The table holds surface energy and electron affinity for 8 films that contain oxygen. The values come from optB88-vdW calculations run in CP2K.

```
crystal	crystal structure	film	surface energy (J/m²)	electron affinity (eV)
HfO2(001)	P2_1/c	7.8 Å	1.873	3.38
GeO2(0001)	P3_221	5.7 Å	1.763	6.42
LaCO(010)	C2/m	5.9 Å	1.099	1.70
Li2O(010)	Pnma	9.3 Å	1.020	1.55
HfSnO4(100)	Cmmm	6.8 Å	1.003	6.41
CdO(110)	zinc blende	9.1 Å	0.945	5.37
Ta2O5(110)	Cmmm	3.7 Å	0.796	4.13
LiNbO3(0001)	R-3	14.2 Å	0.529	3.13
```

The largest electron affinity in the table belongs to GeO2(0001) (6.42 eV), the smallest to Li2O(010) (1.55 eV). In this table, electron affinity and surface energy show no clear relation. Nearly equal electron affinity does not mean nearly equal surface energy. For GeO2(0001) and HfSnO4(100) the electron affinity is 6.42 eV and 6.41 eV, the surface energy 1.763 J/m² and 1.003 J/m².